The following table gives calculated values for the volume per atom and Young's modulus of 18 crystals of space group R3m that contain sulfur. The calculations were carried out in Quantum ESPRESSO 7.5 with PBEsol.

```
crystal    volume per atom (Å³)  Young's modulus (GPa)
ZnBeS2                     16.7                    115
ZnAlPS                     19.8                    105
ZnAlAsS                    21.1                     95
Zn3BeSeS3                  18.7                     93
GeS                        19.3                     93
ZnS                        19.2                     89
ScInS2                     21.5                     75
ZnAlSbS                    24.2                     72
BeCdSeS                    20.7                     72
Zn2TeS                     23.4                     72
CdZnS2                     21.9                     63
Zn2CdHgS4                  22.0                     60
ZnHgS2                     22.1                     60
MgZnSeS                    22.4                     59
MgCdS2                     23.6                     48
InCdSbS                    29.7                     48
CdHgS2                     25.1                     45
MgHgS2                     23.9                     45
```

The table suggests an inverse connection between volume per atom and Young's modulus. Crystals with a larger volume per atom usually show a lower Young's modulus. Not every crystal fits this picture. For ZnAlSbS the volume per atom is 24.2 Å³, which is larger than the 22.4 Å³ of MgZnSeS, but for MgZnSeS the Young's modulus is 59 GPa, and that of ZnAlSbS, 72 GPa, is higher. ZnAlAsS and ZnS likewise do not follow the pattern. Of the two, ZnAlAsS has the larger volume per atom (21.1 Å³, compared with 19.2 Å³ for ZnS). Its Young's modulus, however, is higher, with 95 GPa for ZnAlAsS and 89 GPa for ZnS. It is useful to divide the table into two groups. For the 3 crystals that contain magnesium, the mean Young's modulus is 51 GPa. For the other crystals it is 77 GPa. In the series ZnAlPS 105 GPa, ZnAlAsS 95 GPa, ZnAlSbS 72 GPa, a single element is replaced by the next one down its group, and each replacement lowers the Young's modulus.